This table covers 17 nickel-doped crystals. It shows substitution energy and maximum atomic spin moment. Each value is a PBEsol result from VASP.

| crystal | crystal structure | defect | substitution energy (eV) | max. spin moment of an atom (μB) |
|---|---|---|---|---|
| Pd2Pt3 | C2/m | Ni-doped, cell of 30 atoms | 0.05 | 0.0 |
| GaCuSe2 | I-42d | Ni-doped, cell of 32 atoms | 0.58 | 0.6 |
| CuInS2 | P-4m2 | Ni-doped, cell of 32 atoms | 0.60 | 0.6 |
| TiAlCo2 | Heusler | Ni-doped, cell of 32 atoms | 0.12 | 0.7 |
| HfCo2Sn | Heusler | Ni-doped, cell of 32 atoms | -0.04 | 1.0 |
| MgZn3O4 | Pm | Ni-doped, cell of 32 atoms | 2.43 | 1.5 |
| Co2Cu | P-3m1 | Ni-doped, cell of 27 atoms | -0.01 | 1.6 |
| Ga5InN6 | R3 | Ni-doped, cell of 24 atoms | 3.37 | 1.6 |
| Fe7Co | Im-3m | Ni-doped, cell of 32 atoms | 0.28 | 2.4 |
| MnBe2Co | Heusler | Ni-doped, cell of 32 atoms | -0.25 | 2.6 |
| FeCo2Si | Heusler | Ni-doped, cell of 32 atoms | -0.13 | 2.8 |
| CrCuS2 | R3m | Ni-doped, cell of 28 atoms | 0.04 | 2.8 |
| FePd | R-3m | Ni-doped, cell of 32 atoms | -0.19 | 2.9 |
| MnPt8 | I4/mmm | Ni-doped, cell of 27 atoms | 0.06 | 3.5 |
| BiFeO3 | R3c | Ni-doped, cell of 30 atoms | 1.42 | 3.6 |
| MnPt3 | Cu3Au type | Ni-doped, cell of 32 atoms | 0.32 | 3.7 |
| KMnF3 | cubic perovskite | Ni-doped, cell of 40 atoms | 1.56 | 4.5 |

Compare the two ends. Ni-doped KMnF3 shows the largest maximum atomic spin moment, 4.5 μB. Ni-doped Pd2Pt3 shows the smallest maximum atomic spin moment, 0.0 μB. Maximum atomic spin moment and substitution energy do not follow each other in any clear way in this set. The 4 crystals that contain manganese have a mean maximum atomic spin moment of 3.6 μB. The others average 1.7 μB.